Crystals of two elements: density and mean nearest-neighbour distance

This table holds 9 crystals of two elements. The density and mean nearest-neighbour distance shown for each were calculated with PET-OMAD-S in UPET 0.3.1.

| crystal | structure | density (g/cm³) | mean nearest-neighbour distance (Å) |
|---|---|---|---|
| HfTa3 | P-6m2 | 15.9 | 2.9621 |
| Si2C | C222_1 | 3.1 | 1.9319 |
| ZrHf | C2/m | 10.1 | 3.1043 |
| La2S3 | Pnma | 5.0 | 2.8735 |
| AgSn | CsCl type | 9.0 | 3.0067 |
| Ag2O | antifluorite | 8.6 | 2.4399 |
| InCu | CsCl type | 8.9 | 2.7865 |
| TiAl | P3m1 | 3.8 | 2.7875 |
| YAl3 | P6_3/mmc | 3.7 | 2.8229 |

- A higher density tends to come with a larger mean nearest-neighbour distance here, although the pattern is not strict.
- There are exceptions, such as Ag2O and YAl3: Ag2O has the higher density (8.6 g/cm³ against 3.7 g/cm³), yet its mean nearest-neighbour distance is smaller (2.4399 Å against 2.8229 Å).
- The same happens with InCu and La2S3. Although the density of InCu is higher than that of La2S3 (8.9 g/cm³ and 5.0 g/cm³), the mean nearest-neighbour distance of InCu is smaller: 2.7865 Å compared with 2.8735 Å.